### Calculated formation energy and lattice parameter c for crystals of space group R-3m that contain sulfur

For 8 crystals of space group R-3m that contain sulfur, I give the formation energy and lattice parameter c below. These are calculated values, obtained with LDA as implemented in GPAW.

| crystal | formation energy (eV/atom) | c (Å) |
|---|---|---|
| CdHgS2 | -0.38 | 18.62 |
| HgPbS2 | -0.39 | 19.16 |
| BS | -0.52 | 19.88 |
| Ba2SO | -2.42 | 20.50 |
| BaSnS2 | -1.31 | 20.87 |
| KLaS2 | -2.02 | 21.25 |
| RbLuS2 | -1.98 | 22.33 |
| CsYS2 | -2.04 | 23.54 |

The largest lattice parameter c in the table belongs to CsYS2, at 23.54 Å, and the smallest to CdHgS2, at 18.62 Å. On the whole, a higher formation energy mostly comes with a smaller lattice parameter c here. I note an exception in RbLuS2 and Ba2SO. The formation energy is -1.98 eV/atom for RbLuS2 and -2.42 eV/atom for Ba2SO, and the lattice parameter c is 22.33 Å and 20.50 Å, so the lattice parameter c of RbLuS2 is larger.